Below are calculated values for 15 crystals of three elements. The table gives the volume per atom and density, computed with LDA in SIESTA 5.4.2. The mean atomic mass column is not computed. It is fixed by the chemical formula.

| crystal | mean atomic mass (u) | volume per atom (Å³) | density (g/cm³) |
|---|---|---|---|
| Ga2SeS (P-6m2) | 62.62 | 22.3 | 4.67 |
| Ga3As2P (Cm) | 65.00 | 21.6 | 5.00 |
| Zn2BiBr (R3m) | 104.91 | 29.0 | 6.01 |
| MoTe4Br (P-1) | 114.38 | 28.8 | 6.59 |
| CdHg2Se3 (P3m1) | 125.08 | 28.5 | 7.29 |
| Sn3PbO4 (Amm2) | 78.42 | 17.6 | 7.41 |
| CaPtO3 (Cmcm) | 56.63 | 11.0 | 8.56 |
| TaBrN (P3m1) | 91.62 | 16.4 | 9.27 |
| TiNbRu2 (Heusler) | 85.73 | 14.6 | 9.75 |
| Ru3Mo3P2 (Pm) | 81.63 | 13.8 | 9.81 |
| TaBiC2 (P3m1) | 103.49 | 17.0 | 10.09 |
| CoNi2Pd (R3m) | 70.68 | 11.2 | 10.45 |
| IrMoGe2 (P2_1) | 108.36 | 14.7 | 12.21 |
| TaNb2W2 (I4/mmm) | 146.89 | 16.4 | 14.90 |
| Ta3WC4 (Pmmm) | 96.84 | 10.6 | 15.15 |

The largest volume per atom belongs to Zn2BiBr, at 29.0 Å³. The smallest belongs to Ta3WC4, at 10.6 Å³. In general, a higher density goes with a smaller volume per atom. Compare TaNb2W2 with CaPtO3. The density is 14.90 g/cm³ for TaNb2W2 and 8.56 g/cm³ for CaPtO3. The volume per atom is 16.4 Å³ for TaNb2W2 and 11.0 Å³ for CaPtO3, so it is larger for the crystal with the higher density. The mean atomic mass of TaNb2W2 is 146.89 u. For CaPtO3 it is 56.63 u. This higher mass makes TaNb2W2 the denser crystal, despite its larger volume per atom. The mean volume per atom is 24.7 Å³ for the 3 crystals that contain bromine, and 16.6 Å³ for the others.